### Titanium vacancies and their maximum shift of a host atom, maximum atomic spin moment, defect formation energy and maximum gap near the Fermi level

All entries are calculated values: the maximum shift of a host atom, maximum atomic spin moment, defect formation energy and maximum gap near the Fermi level of 6 titanium vacancies, computed with PBE using VASP.

| crystal | crystal structure | defect | max. shift of a host atom (Å) | max. spin moment of an atom (μB) | defect formation energy (eV) | max. gap near the Fermi level (eV) |
|---|---|---|---|---|---|---|
| TiSiO4 | F-43m | Ti vacancy, cell of 23 atoms | 0.76 | 0.672 | 16.67 | 2.7 |
| HfTi3O8 | P-4m2 | Ti vacancy (site 2 of 2), cell of 47 atoms | 0.54 | 0.609 | 15.09 | 2.0 |
| KLaTi2O6 | Amm2 | Ti vacancy (site 2 of 2), cell of 29 atoms | 0.33 | 0.693 | 14.17 | 1.7 |
| TiO2 | Pbcn | Ti vacancy, cell of 23 atoms | 0.31 | 0.561 | 5.67 | 2.0 |
| ZrHfTi2O8 | I-4 | Ti vacancy (site 1 of 2), cell of 23 atoms | 0.29 | 0.573 | 14.67 | 2.4 |
| Sr2TiO4 | Fmmm | Ti vacancy, −2% biaxial strain in the (110) plane, cell of 34 atoms | 0.21 | 0.532 | 14.42 | 2.5 |

- A larger maximum shift of a host atom is, for most entries, accompanied by a larger maximum atomic spin moment.
- The Ti vacancy in TiSiO4 and the Ti vacancy in KLaTi2O6 run counter to this tendency. With 0.76 Å, the Ti vacancy in TiSiO4 has a larger maximum shift of a host atom than the Ti vacancy in KLaTi2O6 with 0.33 Å, but a smaller maximum atomic spin moment: 0.672 μB compared with 0.693 μB.
- Among these crystals, the Ti vacancy in TiSiO4 has the largest maximum shift of a host atom (0.76 Å) and the Ti vacancy in Sr2TiO4 the smallest maximum shift of a host atom (0.21 Å).

The defects are neutral, and their energies refer to atoms exchanged with the pure elements.